For 12 crystals of space group Pmm2 I ran PBEsol calculations in GPAW to get the formation energy and net spin moment per atom. The values are in the table. The mean atomic mass is fixed by the formula, so it is not part of the calculated results. Some of these crystals exist only on paper, and nothing in these calculations tells me whether they can be made.

| crystal | formation energy (eV/atom) | net moment per atom (μB) | mean atomic mass (u) |
|---|---|---|---|
| Ba2VFeO6 | -2.40 | 0.38 | 47.7 |
| Hf2NbVO8 | -2.94 | 0.16 | 52.4 |
| Zr2HfTiS8 | -1.25 | 0.02 | 55.4 |
| Al4Co2NiIr | -0.67 | 0.08 | 59.6 |
| Co2NiPtSi4 | -0.54 | 0.07 | 60.5 |
| CoCu | 0.15 | 0.78 | 61.2 |
| La4Mn3FeSi4 | -0.53 | 0.43 | 74.1 |
| MnAg3 | 0.23 | 1.00 | 94.6 |
| FeNiPdPt | -0.12 | 1.15 | 104.0 |
| Co2AgIr | 0.37 | 1.02 | 104.5 |
| Co2NiCuPt2 | -0.04 | 0.83 | 105.0 |
| FeCoPt2 | -0.14 | 1.33 | 126.2 |

The net spin moment per atom runs from 0.02 μB for Zr2HfTiS8 up to 1.33 μB for FeCoPt2. I see a tendency for the mean atomic mass to be higher where the net spin moment per atom is larger. Ba2VFeO6 and Co2NiPtSi4 do not fit the trend: net spin moment per atom 0.38 μB against 0.07 μB, yet mean atomic mass 47.7 u against 60.5 u, so the mean atomic mass of Ba2VFeO6 is lower.